Computed maximum shift of a host atom and density of states near the Fermi level for lithium interstitials

The table below lists the maximum shift of a host atom and density of states near the Fermi level of 12 lithium interstitials, all calculated with PBE in VASP 6.6.1.

```
crystal     crystal structure                             defect  max. shift of a host atom (Å)  DOS within 0.4 eV of the Fermi level (states/eV per atom)
AlGaAsN                  P3m1  Li interstitial, cell of 33 atoms                           0.16                                                       0.12
Al3PN2                   P3m1  Li interstitial, cell of 25 atoms                           0.10                                                       0.13
GeSn              zinc blende  Li interstitial, cell of 33 atoms                           0.04                                                       0.13
Sn                    diamond  Li interstitial, cell of 33 atoms                           0.07                                                       0.14
ScAs                rock salt  Li interstitial, cell of 33 atoms                           0.20                                                       0.17
Mg2CuAgSb2                R3m  Li interstitial, cell of 25 atoms                           0.14                                                       0.19
Si2GeC                   P3m1  Li interstitial, cell of 33 atoms                           0.19                                                       0.19
LuScBiSb                  R3m  Li interstitial, cell of 29 atoms                           0.19                                                       0.21
AgSbTe2                  R-3m  Li interstitial, cell of 29 atoms                           0.22                                                       0.25
SiGeSn2                  P3m1  Li interstitial, cell of 37 atoms                           0.10                                                       0.29
TaSiC2                    R3m  Li interstitial, cell of 29 atoms                           0.63                                                       0.30
Li                        bcc  Li interstitial, cell of 33 atoms                           1.21                                                       0.47
```

The density of states near the Fermi level and the maximum shift of a host atom go roughly hand in hand: a higher density of states near the Fermi level usually comes with a larger maximum shift of a host atom. The Li interstitial in SiGeSn2 and the Li interstitial in ScAs go against this trend. The Li interstitial in SiGeSn2 has the higher density of states near the Fermi level of the two (0.29 states/eV per atom against 0.17 states/eV per atom), yet its maximum shift of a host atom, 0.10 Å, is smaller than that of the Li interstitial in ScAs, 0.20 Å. A further exception is found for the Li interstitial in Sn and the Li interstitial in AlGaAsN. The density of states near the Fermi level of the Li interstitial in Sn is higher (0.14 states/eV per atom against 0.12 states/eV per atom), yet its maximum shift of a host atom is smaller (0.07 Å against 0.16 Å).